# Calculated substitution energy and change in volume per atom for manganese-doped crystals

For 16 manganese-doped crystals, the substitution energy and change in volume per atom were calculated with r2SCAN using the unnamed plane-wave code, and the results are collected below.

| crystal | crystal structure | defect | substitution energy (eV) | change in volume (%) |
|---|---|---|---|---|
| NiCu2 | fluorite | Mn-doped, cell of 24 atoms | -0.1 | 2.08 |
| Cu2ZnSnSe4 | I-42m | Mn-doped, cell of 32 atoms | -0.6 | 1.99 |
| Sr3LiSbO6 | R-3c | Mn-doped, cell of 44 atoms | 3.0 | 1.53 |
| WSi2 | I4/mmm | Mn-doped, cell of 27 atoms | 1.3 | 0.82 |
| MgSiN2 | Pna2_1 | Mn-doped, cell of 32 atoms | 1.4 | 0.30 |
| VAlFe2 | Heusler | Mn-doped, cell of 32 atoms | 0.4 | 0.28 |
| ZrTiH2 | Pmmm | Mn-doped, cell of 32 atoms | 0.7 | 0.22 |
| Li4Co3OF8 | Cm | Mn-doped, cell of 48 atoms | -1.2 | 0.02 |
| Li4TiNb3 | R-3m | Mn-doped, −1% biaxial strain in the (111) plane, cell of 32 atoms | -1.7 | -0.10 |
| MgSe | zinc blende | Mn-doped, cell of 54 atoms | 1.1 | -0.12 |
| Au5Sn | R32 | Mn-doped, cell of 24 atoms | -0.6 | -0.26 |
| Ti3Ga | P6_3/mmc | Mn-doped, cell of 24 atoms | 0.3 | -0.48 |
| Al5Mo | P6_322 | Mn-doped, cell of 36 atoms | 1.3 | -1.12 |
| MoSi2 | I4/mmm | Mn-doped, cell of 27 atoms | 1.4 | -1.25 |
| Pt2Si | I4/mmm | Mn-doped, cell of 24 atoms | 1.3 | -1.69 |
| PdSe2 | Pa-3 | Mn-doped, cell of 24 atoms | 0.2 | -2.91 |

Looking at the change in volume per atom, Mn-doped PdSe2 is at the low end of the table with -2.91 % and Mn-doped NiCu2 at the high end with 2.08 %. Sorting the crystals by substitution energy does not bring any clear order into the change in volume per atom.

All defects here are neutral. Their energies refer to atoms exchanged with the pure elements.